## Formation energy, density and mean nearest-neighbour distance computed for a set of crystals that contain antimony

For 10 crystals that contain antimony, the formation energy, density and mean nearest-neighbour distance were calculated with rSCAN in VASP and are given in the table.

| crystal | structure | formation energy (eV/atom) | density (g/cm³) | mean nearest-neighbour distance (Å) |
|---|---|---|---|---|
| BaCa3Sb2O | I4mm | -1.862 | 4.3 | 2.78 |
| BaSr3Sb2O | I4mm | -1.831 | 4.9 | 2.92 |
| Ba2Ca2BiSbS | I4mm | -1.569 | 4.7 | 3.03 |
| NaLi2LaSb2 | P-3m1 | -0.998 | 4.7 | 2.93 |
| TiRuSb | half-Heusler | -0.531 | 7.8 | 2.65 |
| Ga4SbAs3 | P-43m | -0.374 | 5.3 | 2.50 |
| In4SbAs3 | P-43m | -0.329 | 5.5 | 2.68 |
| In3SbAs2 | P3m1 | -0.312 | 5.5 | 2.67 |
| Nb6BiSb | Pm-3 | -0.191 | 9.7 | 2.72 |
| B6Sb3AsP2 | P31m | 0.131 | 5.2 | 2.05 |

Crystals with a higher formation energy tend to have a higher density. B6Sb3AsP2 has a higher formation energy than TiRuSb, 0.131 eV/atom against -0.531 eV/atom. Its density is nevertheless lower, 5.2 g/cm³ against 7.8 g/cm³. Averaged over the 3 crystals that contain barium, the formation energy is -1.754 eV/atom. The remaining crystals average -0.372 eV/atom. B6Sb3AsP2 has the highest formation energy in the set, 0.131 eV/atom, while BaCa3Sb2O has the lowest formation energy, -1.862 eV/atom.